We ran r2SCAN calculations in the unnamed plane-wave code for 12 oxygen vacancies, and the table gives their defect formation energy, maximum shift of a host atom, density of states near the Fermi level and outward shift of the neighbours.

\begin{tabular}{lrrrrrr}
\hline
crystal & crystal structure & defect & defect formation energy (eV) & max. shift of a host atom (Å) & DOS within 0.4 eV of the Fermi level (states/eV per atom) & mean outward shift of neighbours (Å) \\
\hline
LiNiP2O7 & C2 & O vacancy (site 2 of 4), cell of 32 atoms & 0.70 & 1.2 & 0.2 & 1.134 \\
ZnCuO2 & P3m1 & O vacancy (site 1 of 6), cell of 47 atoms & 1.69 & 0.5 & 0.6 & 0.384 \\
Sc6In2O & Fm-3m & O vacancy, cell of 35 atoms & 6.49 & 0.0 & 1.1 & 0.015 \\
Ba2ZrNbO6 & P4/mmm & O vacancy (next to 1 Nb and 1 Zr), cell of 29 atoms & 6.81 & 0.0 & 0.3 & 0.001 \\
CaNi3O4 & Pm-3n & O vacancy, cell of 31 atoms & 4.48 & 0.0 & 0.4 & -0.013 \\
TiIr2WO8 & Immm & O vacancy (next to 2 Ir and 1 Ti), cell of 23 atoms & 3.90 & 0.1 & 0.3 & -0.047 \\
TiIrO4 & Cmmm & O vacancy (next to 2 Ir and 1 Ti), cell of 23 atoms & 3.88 & 0.1 & 0.4 & -0.048 \\
IrO2 & P4\_2/mnm & O vacancy, cell of 23 atoms & 3.73 & 0.2 & 0.5 & -0.136 \\
TaWO4 & P-42\_1m & O vacancy (next to 2 Ta and 1 W), cell of 23 atoms & 6.18 & 0.4 & 0.4 & -0.137 \\
YWO4 & Cmmm & O vacancy (4-fold site), cell of 23 atoms & 3.90 & 0.6 & 0.1 & -0.207 \\
AuO & C2/c & O vacancy, cell of 31 atoms & 1.70 & 0.8 & 0.2 & -0.319 \\
Ag2P2O7 & C2/m & O vacancy (site 3 of 3), cell of 32 atoms & 2.43 & 1.3 & 0.3 & -0.426 \\
\hline
\end{tabular}

A mean maximum shift of a host atom of 0.1 Å holds for the 3 crystals that contain iridium, compared with 0.5 Å for the others. In most pairs, the crystal with the higher defect formation energy has the smaller maximum shift of a host atom. The O vacancy in TaWO4 and the O vacancy in TiIr2WO8 go against this. The defect formation energy is 6.18 eV for the O vacancy in TaWO4 and 3.90 eV for the O vacancy in TiIr2WO8, while the maximum shift of a host atom is 0.4 Å for the O vacancy in TaWO4 and 0.1 Å for the O vacancy in TiIr2WO8, so the O vacancy in TaWO4 has the larger maximum shift of a host atom despite its higher defect formation energy. Defects are neutral throughout, and each energy is for atoms exchanged with the pure elements.